Calculations with revTPSS in VASP 6.6.1 gave the Fermi velocity, mean nearest-neighbour distance and density of states near the Fermi level of 9 crystals of two elements. The table below shows the results.

```
crystal	structure	mean Fermi velocity (×10⁵ m/s)	mean nearest-neighbour distance (Å)	DOS within 0.2 eV of the Fermi level (states/eV per atom)
Al2W	antifluorite	3.850	2.6209	1.125
CuSe	wurtzite	4.988	2.3432	0.712
NbN	zinc blende	3.595	2.0692	0.708
LaO	rock salt	7.406	2.5638	0.477
WB2	P6/mmm	7.390	1.9629	0.451
Si3Ge	R-3m	8.488	2.4727	0.442
HgPb	WC type	11.580	3.2934	0.402
AlSb	Cmcm	8.658	2.7962	0.310
GeSn	R-3m	5.416	2.6277	0.178
```

Crystals with a higher density of states near the Fermi level mostly have a lower Fermi velocity. Si3Ge and GeSn are an exception. Si3Ge has the higher density of states near the Fermi level (0.442 states/eV per atom against 0.178 states/eV per atom). Yet its Fermi velocity is higher, at 8.488 ×10⁵ m/s against 5.416 ×10⁵ m/s. The density of states near the Fermi level of Al2W is 1.125 states/eV per atom. This is the highest value in the table. The density of states near the Fermi level of GeSn is the lowest, at 0.178 states/eV per atom.